Values of electron–phonon coupling constant and bulk modulus for 18 crystals that contain tin. They were calculated in the unnamed code with PBEsol.

| crystal | structure | electron–phonon coupling λ | bulk modulus (GPa) |
|---|---|---|---|
| MgAgSn | half-Heusler | 0.301 | 64.13 |
| PtSnSb | Pmn2_1 | 0.390 | 104.10 |
| InAg6Sn | Fm-3m | 0.335 | 101.96 |
| Pt7Sn | Fm-3m | 0.339 | 256.89 |
| AgPdSnSb | P3m1 | 0.483 | 89.33 |
| CuAuPdSn2 | P3m1 | 0.654 | 113.49 |
| InCu6Sn | Fm-3m | 0.291 | 132.80 |
| InNi3Sn2 | P6/mmm | 0.144 | 127.50 |
| YSn3 | Cu3Au type | 0.977 | 65.11 |
| SnB3 | R-3m | 0.525 | 134.11 |
| CuSnSb | Pmn2_1 | 0.552 | 74.87 |
| AuSnSb | Pmn2_1 | 0.428 | 79.37 |
| V2SnC | P6_3/mmc | 0.577 | 147.60 |
| Au7Sn | Fm-3m | 0.429 | 151.95 |
| CuAgSn | R-3m | 0.327 | 90.24 |
| In2Ni3Sn | P6/mmm | 0.194 | 124.42 |
| Rh7Sn | Fm-3m | 0.345 | 264.02 |
| PtSn2 | fluorite | 0.337 | 105.93 |

Electron–phonon coupling constant ranges from 0.144 for InNi3Sn2 to 0.977 for YSn3. In this table, bulk modulus and electron–phonon coupling constant show no clear relation. The bulk modulus is almost equal for MgAgSn (64.13 GPa) and YSn3 (65.11 GPa). The electron–phonon coupling constant is not: 0.301 against 0.977.